### Computed band gap and volume per atom of crystals that contain tellurium

We report the band gap and volume per atom of 10 crystals that contain tellurium. All values were computed with r2SCAN in the unnamed code.

| crystal | structure | band gap (eV) | volume per atom (Å³) |
|---|---|---|---|
| Pb2TeSe | Pmmm | 0.6 | 32.18 |
| Cd2Cu4Si2Te7Se | P1 | 0.0 | 27.63 |
| CdAu2SnTe4 | I-42m | 0.0 | 33.28 |
| Zr6NiTe2 | P-62m | 0.0 | 21.25 |
| CaMg2Te3 | P-3m1 | 1.6 | 28.29 |
| RbTe2O6 | Fd-3m | 0.0 | 15.64 |
| BeCu3Te4 | P-43m | 0.0 | 24.30 |
| Ag2Te | antifluorite | 0.0 | 25.01 |
| HgTe | P6_422 | 0.0 | 31.75 |
| Zn2TeS | P-4m2 | 1.4 | 23.84 |

In this set, the volume per atom does not follow the band gap in any clear way.